The following table presents the minimum direct gap, density and volume per atom of 10 crystals that contain gallium, as calculated with rVV10 using Quantum ESPRESSO. The mean atomic mass follows from the formula of each compound and is included for reference, not as a calculated result.

| crystal | mean atomic mass (u) | minimum direct gap (eV) | density (g/cm³) | volume per atom (Å³) |
|---|---|---|---|---|
| GaCuO2 (P6_3/mmc) | 41.32 | 1.37 | 5.9 | 11.572 |
| AlGa2N3 (P3m1) | 34.74 | 1.98 | 5.0 | 11.578 |
| GaN (wurtzite) | 41.87 | 1.54 | 5.8 | 11.926 |
| Al2GaInN4 (P-42m) | 36.82 | 1.62 | 5.0 | 12.312 |
| GaB2PN2 (Cm) | 25.06 | 1.68 | 3.0 | 13.794 |
| GaN (Fmm2) | 41.87 | 1.44 | 4.9 | 14.260 |
| LiGaSi (half-Heusler) | 34.92 | 0.83 | 3.3 | 17.415 |
| GaAsP2S6 (R3) | 39.90 | 1.25 | 2.9 | 23.209 |
| AlGa2As3 (P3m1) | 65.20 | 0.26 | 4.5 | 24.093 |
| GaAsP2Se6 (R3) | 68.04 | 0.82 | 4.3 | 26.132 |

Crystals with a larger minimum direct gap generally have a smaller volume per atom, although the relation is not strict. One deviation concerns GaB2PN2 and GaCuO2. The minimum direct gap is larger for GaB2PN2, at 1.68 eV against 1.37 eV, but the volume per atom of GaB2PN2, 13.794 Å³, is larger than that of GaCuO2, 11.572 Å³. A comparison of averages gives a mean minimum direct gap of 1.65 eV for the 5 crystals that contain nitrogen, against 0.91 eV for all other entries. For LiGaSi the minimum direct gap is 0.83 eV and for GaAsP2Se6 it is 0.82 eV, almost the same value, while the volume per atom amounts to 17.415 Å³ for the former and 26.132 Å³ for the latter.